For 16 films that contain silicon we calculated the work function and density of states near the Fermi level with rVV10 in VASP 6.6.1, and the results are in the table below. These calculations start from structures that had already been relaxed with PBEsol.

```
crystal           crystal structure                     film  work function (eV)  DOS within 0.2 eV of the Fermi level (states/eV per atom)
CoNiSi4(101)                 P4/mmm                   12.3 Å               5.028                                                      0.257
Ir2RuSi6(100)                I4/mmm                    7.9 Å               5.005                                                      0.433
SiGeC(010)                     Imm2                    6.8 Å               4.790                                                      0.160
TaSiAs(100)                  P4/nmm                    7.0 Å               4.675                                                      0.626
NiSi(001)                      Pmmn                   18.7 Å               4.663                                                      0.360
TiVSi4(010)                    Amm2                    8.6 Å               4.630                                                      0.565
Mn2CdSi(110)                 P4/mmm                    7.7 Å               4.601                                                      0.727
ZrTiSi4(010)                   Amm2                    7.2 Å               4.544                                                      0.676
MoSi2(001)                   I4/mmm                    3.9 Å               4.488                                                      1.264
W2MoSi6(001)                   Fmmm                   20.4 Å               4.458                                                      0.325
Ti2AlPt2Si3(010)                  –  11 Å, Al at the surface               4.295                                                      0.750
VSi2(0001)                   P6_422                   10.5 Å               4.294                                                      0.897
ThCo2Si2(100)                I4/mmm                    4.0 Å               4.279                                                      0.576
TiPtSi2(010)                      –  11 Å, Si at the surface               4.218                                                      0.762
Ti2Pt2Si3Ge(010)                  –  11 Å, Ge at the surface               4.176                                                      0.728
LaNi2Si(11-20)                 R-3m                    8.0 Å               3.939                                                      0.807
```

MoSi2(001) comes out with the highest density of states near the Fermi level, at 1.264 states/eV per atom, while SiGeC(010) has the lowest density of states near the Fermi level, at 0.160 states/eV per atom. There is a rough trend that the density of states near the Fermi level is lower where the work function is larger. The trend breaks for TaSiAs(100) and W2MoSi6(001). TaSiAs(100) has a work function of 4.675 eV and W2MoSi6(001) one of 4.458 eV, yet the density of states near the Fermi level is 0.626 states/eV per atom for TaSiAs(100) and 0.325 states/eV per atom for W2MoSi6(001), so higher for TaSiAs(100). MoSi2(001) and W2MoSi6(001) have nearly the same work function (4.488 eV and 4.458 eV), but clearly different densities of states near the Fermi level (1.264 states/eV per atom and 0.325 states/eV per atom).